Computed mean nearest-neighbour distance, maximum zone-centre phonon frequency without LO shift and minimum optical phonon frequency for crystals of space group P-3m1

Calculated with LDA in SIESTA, the mean nearest-neighbour distance, maximum zone-centre phonon frequency without LO shift and minimum optical phonon frequency of 13 crystals of space group P-3m1 are collected in the table below.

| crystal | mean nearest-neighbour distance (Å) | max. phonon at Γ, no LO shift (cm⁻¹) | min. optical phonon at Γ (cm⁻¹) |
|---|---|---|---|
| VWN2 | 2.0794 | 657.33 | 215 |
| K2PtC2 | 2.0798 | 1817.12 | 58 |
| Ti3CN2 | 2.0983 | 678.71 | 193 |
| ZrTi2N3 | 2.1333 | 609.11 | 175 |
| Al3Co2 | 2.3804 | 404.92 | 208 |
| Al6Co2Ni | 2.4025 | 340.56 | 102 |
| HfTiS4 | 2.4544 | 365.86 | 37 |
| WTeS | 2.5142 | 404.71 | 30 |
| PtSn2S6 | 2.5188 | 353.95 | 36 |
| Mg3As2 | 2.6542 | 296.69 | 112 |
| PtPb2 | 2.7711 | 121.54 | 74 |
| Mg3Sb2 | 2.8607 | 250.53 | 76 |
| Mg3Bi2 | 2.9450 | 235.31 | 55 |

At 2.9450 Å, the mean nearest-neighbour distance of Mg3Bi2 is the largest in the set. That of VWN2, 2.0794 Å, is the smallest. Where the mean nearest-neighbour distance is larger, the maximum zone-centre phonon frequency without LO shift is usually lower. An exception is WTeS against Al6Co2Ni: WTeS has the larger mean nearest-neighbour distance of the two (2.5142 Å against 2.4025 Å), yet its maximum zone-centre phonon frequency without LO shift of 404.71 cm⁻¹ is higher than that of Al6Co2Ni (340.56 cm⁻¹). Along the series Mg3As2 2.6542 Å, Mg3Sb2 2.8607 Å, Mg3Bi2 2.9450 Å, where one element moves down its group, the mean nearest-neighbour distance rises at each step.